The values of change in volume per atom and distance to the site's neighbours shown here for 8 antimony-doped crystals that contain sulfur come from PET-OMat-S calculations carried out in UPET.

```
crystal	crystal structure	defect	change in volume (%)	mean distance to neighbours (Å)
ThS2	Pnma	Sb-doped, cell of 24 atoms	2.9	3.2805
Cs2Na2TeS	P4mm	Sb-doped, cell of 24 atoms	4.5	3.2183
Zn3HgS4	P-4m2	Sb-doped, +1.2% biaxial strain in the (001) plane, cell of 32 atoms	1.3	2.6743
TaCu3S4	P-43m	Sb-doped, cell of 32 atoms	1.1	2.6517
MgZn4SeS4	R3m	Sb-doped, cell of 30 atoms	2.8	2.6319
ZnS	P6_3mc	Sb-doped, cell of 48 atoms	1.8	2.5545
SnS	Pnma	Sb-doped, cell of 32 atoms	-0.4	2.5477
Zn4TeS3	P-43m	Sb-doped, cell of 32 atoms	0.5	2.5286
```

Broadly speaking, crystals whose distance to the site's neighbours is larger mostly have a larger change in volume per atom too. This does not hold for Sb-doped Zn3HgS4 and Sb-doped MgZn4SeS4. The distance to the site's neighbours of Sb-doped Zn3HgS4 is larger (2.6743 Å against 2.6319 Å), but its change in volume per atom of 1.3 % is smaller than the 2.8 % of Sb-doped MgZn4SeS4. Another counter-example: although Sb-doped TaCu3S4 has a larger distance to the site's neighbours than Sb-doped ZnS (2.6517 Å and 2.5545 Å respectively), its change in volume per atom is smaller, at 1.1 % compared with 1.8 %. The distance to the site's neighbours ranges from 2.5286 Å for Sb-doped Zn4TeS3 up to 3.2805 Å for Sb-doped ThS2. Of the crystals in the table, 4 contain zinc. Their mean distance to the site's neighbours is 2.5973 Å, while that of the others is 2.9245 Å.